# Density and mean nearest-neighbour distance of crystals that contain zirconium

For 19 crystals that contain zirconium, the density and mean nearest-neighbour distance were calculated with PBEsol using VASP 6.6.1, and the results are collected in the table below. Unlike the other columns, the mean atomic mass is taken from the formula rather than from the calculations.

| crystal | mean atomic mass (u) | density (g/cm³) | mean nearest-neighbour distance (Å) |
|---|---|---|---|
| ZrVSi2 (Pmmm) | 50 | 5.5 | 2.64 |
| Ba3Zr2NbO9 (P4/mmm) | 55 | 6.5 | 2.23 |
| Zr3Ag (Cu3Au type) | 95 | 7.7 | 3.07 |
| Zr2Ag2Si3Ge (P-4m2) | 69 | 6.9 | 2.69 |
| ZrTa5Ge3C3 (P3m1) | 104 | 10.2 | 2.23 |
| Zr4NbN5 (Immm) | 53 | 7.6 | 2.25 |
| ZrSi2Ge2C (Imm2) | 51 | 4.6 | 2.18 |
| Zr3Mo3Si2 (R32) | 77 | 7.7 | 2.61 |
| Ca2ZrMnBi4 (P-4m2) | 133 | 8.1 | 3.07 |
| ZrW9 (P-6m2) | 175 | 17.6 | 2.76 |
| NaLaZr2O6 (I-42m) | 44 | 5.5 | 2.17 |
| Zr3InCN3 (P4/mmm) | 55 | 7.5 | 2.28 |
| ZrTi3O8 (Amm2) | 30 | 4.7 | 1.89 |
| ZrGeTe (P4/nmm) | 97 | 7.7 | 2.84 |
| Zr2HfN3 (C2/m) | 67 | 9.6 | 2.24 |
| ZrHfTi2N4 (Cm) | 53 | 8.3 | 2.14 |
| Zr3In (I4/mmm) | 97 | 7.4 | 3.06 |
| Zr2Ti2Pt3Si5 (C2) | 84 | 8.8 | 2.51 |
| Zr5CrN6 (Pmmm) | 49 | 7.2 | 2.22 |

There is a general tendency for the mean atomic mass to be higher where the mean nearest-neighbour distance is larger, although the pattern is not strict. One departure from the trend involves ZrVSi2 and ZrTa5Ge3C3. The mean nearest-neighbour distance is 2.64 Å for ZrVSi2 and 2.23 Å for ZrTa5Ge3C3, whereas the mean atomic mass is 50 u and 104 u respectively, so the mean atomic mass of ZrVSi2 is lower despite its larger mean nearest-neighbour distance.